**A table of volume per atom and density for elemental crystals**

Here we look at 14 elemental crystals. For each one, the volume per atom and density were calculated with mBEEF, using VASP 6.6.1.

<table>
<tr><th>crystal</th><th>structure</th><th>volume per atom (Å³)</th><th>density (g/cm³)</th></tr>
<tr><td>Li</td><td>bcc</td><td>19.5</td><td>0.6</td></tr>
<tr><td>Al</td><td>P-62m</td><td>16.5</td><td>2.7</td></tr>
<tr><td>Ti</td><td>hcp</td><td>17.1</td><td>4.7</td></tr>
<tr><td>Ge</td><td>diamond</td><td>22.8</td><td>5.3</td></tr>
<tr><td>Sn</td><td>diamond</td><td>35.2</td><td>5.6</td></tr>
<tr><td>Sn</td><td>P-62m</td><td>26.3</td><td>7.5</td></tr>
<tr><td>Sn</td><td>bcc</td><td>25.8</td><td>7.6</td></tr>
<tr><td>Nb</td><td>hcp</td><td>18.1</td><td>8.5</td></tr>
<tr><td>Nb</td><td>Pm-3n</td><td>18.0</td><td>8.6</td></tr>
<tr><td>Co</td><td>hcp</td><td>10.5</td><td>9.4</td></tr>
<tr><td>Bi</td><td>R-3m</td><td>34.8</td><td>10.0</td></tr>
<tr><td>Ta</td><td>hcp</td><td>17.8</td><td>16.9</td></tr>
<tr><td>Ta</td><td>Pm-3n</td><td>17.8</td><td>16.9</td></tr>
<tr><td>W</td><td>Pm-3n</td><td>15.7</td><td>19.5</td></tr>
</table>

There is no clear link between the volume per atom and the density among these crystals. Density is simply mean atomic mass over volume per atom. Taking the mass in u and the volume in Å³, a factor of 1.6605 turns this into g/cm³. The volume per atom of Nb (Pm-3n) is 18.0 Å³, very close to the 17.8 Å³ of Ta (hcp). Their density, on the other hand, is quite different, at 8.6 g/cm³ and 16.9 g/cm³. The volume per atom ranges from 10.5 Å³ for Co up to 35.2 Å³ for Sn (diamond). Among the crystals in the table, 3 contain tin. Their mean volume per atom is 29.1 Å³, whereas the mean for the others is 19.0 Å³.